### Volume per atom and density of crystals that contain gallium

Calculations with PBE in VASP 6.6.1 give the volume per atom and density for the 7 crystals that contain gallium in the table below. Note the difference in origin: the mean atomic mass follows from the formula, while the other values were calculated.

| crystal | structure | mean atomic mass (u) | volume per atom (Å³) | density (g/cm³) |
|---|---|---|---|---|
| GaO3 | P-3m1 | 29 | 11.0 | 4.46 |
| Ga3Mo | Cu3Au type | 76 | 15.6 | 8.10 |
| Ga2SnO2 | I4/mmm | 58 | 16.9 | 5.71 |
| Ga3BAs4 | I-42m | 65 | 20.9 | 5.16 |
| Al5GaAs6 | Pm | 55 | 23.6 | 3.83 |
| Ga3InAs4 | Pmm2 | 78 | 25.2 | 5.14 |
| Ga3InSe2 | P4mm | 80 | 28.1 | 4.74 |

Of all the crystals in the table, Ga3InSe2 has the largest volume per atom, 28.1 Å³, and GaO3 the smallest, 11.0 Å³. In most of the table, the volume per atom grows with the mean atomic mass, so that a higher mean atomic mass tends to come with a larger volume per atom. Ga3Mo and Al5GaAs6 go against the tendency. Although the mean atomic mass of Ga3Mo is higher (76 u versus 55 u), its volume per atom is smaller than that of Al5GaAs6 (15.6 Å³ versus 23.6 Å³). Splitting the table in two, we find a mean volume per atom of 23.2 Å³ for the 3 crystals that contain arsenic and of 17.9 Å³ for the rest.